A computational survey of minimum optical phonon frequency and density in crystals of space group P-6m2

Calculated values of the minimum optical phonon frequency and density are presented for 11 crystals of space group P-6m2. The calculations were carried out with VASP at the PBEsol level.

| crystal | min. optical phonon at Γ (cm⁻¹) | density (g/cm³) |
|---|---|---|
| Co2SeS | 91.92 | 7.35 |
| WMo2N3 | 89.85 | 11.57 |
| Al3In | 39.04 | 4.33 |
| ScNbAs2 | 103.60 | 6.44 |
| ZrHf3N4 | 95.07 | 12.37 |
| SrGeSn | 29.43 | 5.41 |
| RbSr2AsI2 | 42.29 | 4.27 |
| KSrGeO3F | -151.23 | 3.33 |
| BaTaSe2 | -45.50 | 7.57 |
| Lu2GaInO6 | -73.50 | 8.30 |
| KCaCO3F | 109.69 | 2.65 |

The data provide no clear evidence of a correlation between the minimum optical phonon frequency and the density. The density is highest for ZrHf3N4, at 12.37 g/cm³, and lowest for KCaCO3F, at 2.65 g/cm³. The 3 crystals that contain strontium have a mean density of 4.34 g/cm³, compared with 7.57 g/cm³ for the remainder. Negative entries in the phonon frequency table denote imaginary frequencies, indicating that the structure is not stable in this form.